## Density and volume per atom of crystals of space group Cm that contain arsenic

SevenNet calculations with SevenNet-l3i5 give the density and volume per atom of the 10 crystals of space group Cm that contain arsenic listed here. The mean atomic mass requires no calculation beyond the formula.

\begin{tabular}{lrrr}
\hline
crystal & density (g/cm³) & volume per atom (Å³) & mean atomic mass (u) \\
\hline
GaInSbAs & 5.3 & 29.83 & 95.3 \\
Ga5As2PN2 & 5.3 & 17.52 & 55.7 \\
In7SbAs2P4 & 5.0 & 28.65 & 85.7 \\
AlGa2InSb2As2 & 5.0 & 28.20 & 84.3 \\
Ga6SbAs3P2 & 4.9 & 23.56 & 68.9 \\
AlGa4SbAs4 & 4.8 & 24.96 & 72.7 \\
Ga7SbAs2P4 & 4.6 & 22.70 & 63.1 \\
Al3GaIn2As6 & 4.5 & 25.59 & 69.2 \\
Al2GaInSb2AsP & 4.5 & 27.42 & 73.5 \\
Al7SbAs2P4 & 3.1 & 22.71 & 41.7 \\
\hline
\end{tabular}

The volume per atom is largest for GaInSbAs, at 29.83 Å³, and smallest for Ga5As2PN2, at 17.52 Å³. Crystals with a higher mean atomic mass mostly have a larger volume per atom as well. One departure: Ga5As2PN2 exceeds Al7SbAs2P4 in mean atomic mass (55.7 u against 41.7 u), while its volume per atom of 17.52 Å³ is smaller than the 22.71 Å³ of Al7SbAs2P4. With only one element changing down its group, the volume per atom goes up and down: Al7SbAs2P4 22.71 Å³, Ga7SbAs2P4 22.70 Å³, In7SbAs2P4 28.65 Å³. The mean volume per atom is 27.94 Å³ for the 5 crystals that contain indium and 22.29 Å³ for all others.